Computed work function and density of states near the Fermi level of films that contain platinum

Listed here are 10 films that contain platinum together with their work function and density of states near the Fermi level. The calculations used PW91 as implemented in GPAW. Before these calculations, all structures had been relaxed with PBE.

```
crystal	crystal structure	film	work function (eV)	DOS within 0.2 eV of the Fermi level (states/eV per atom)
PtSi(010)	Pnma	7.3 Å	4.9	0.385
NiPtSiGe(010)	P2_1/m	7.2 Å	4.8	0.555
PtAs2(11-20)	CdI2 type	9.0 Å	4.8	0.587
PdPtTe2(11-20)	R3m	8.0 Å	4.9	0.623
TaPtWSi2Ge(100)	–	8 Å, Pt at the surface	4.8	0.671
NiCu3Pt(001)	–	13 Å, Pt at the surface	5.3	0.879
Co5Pt2(111)	–	14 Å, Pt at the surface	5.3	1.041
CoNiPt(001)	–	13 Å, Pt at the surface	5.0	1.243
Co2Ni2AuPt(001)	–	13 Å, Au at the surface	5.1	1.294
Pt4Ir(001)	I4/m	7.9 Å	5.7	1.576
```

Crystals with a higher density of states near the Fermi level mostly have a larger work function as well. The trend does not hold for TaPtWSi2Ge(100) and PtSi(010). Although the density of states near the Fermi level of TaPtWSi2Ge(100) is higher (0.671 states/eV per atom versus 0.385 states/eV per atom), its work function is smaller (4.8 eV versus 4.9 eV).

Another case runs against the tendency. The density of states near the Fermi level of CoNiPt(001) (1.243 states/eV per atom) is higher than that of NiCu3Pt(001) (0.879 states/eV per atom), whereas the work function of CoNiPt(001) (5.0 eV) is smaller than the work function of NiCu3Pt(001) (5.3 eV). A mean density of states near the Fermi level of 0.537 states/eV per atom holds for the 3 crystals that contain silicon, against 1.035 states/eV per atom for the rest. Density of states near the Fermi level ranges from 0.385 states/eV per atom for PtSi(010) up to 1.576 states/eV per atom for Pt4Ir(001).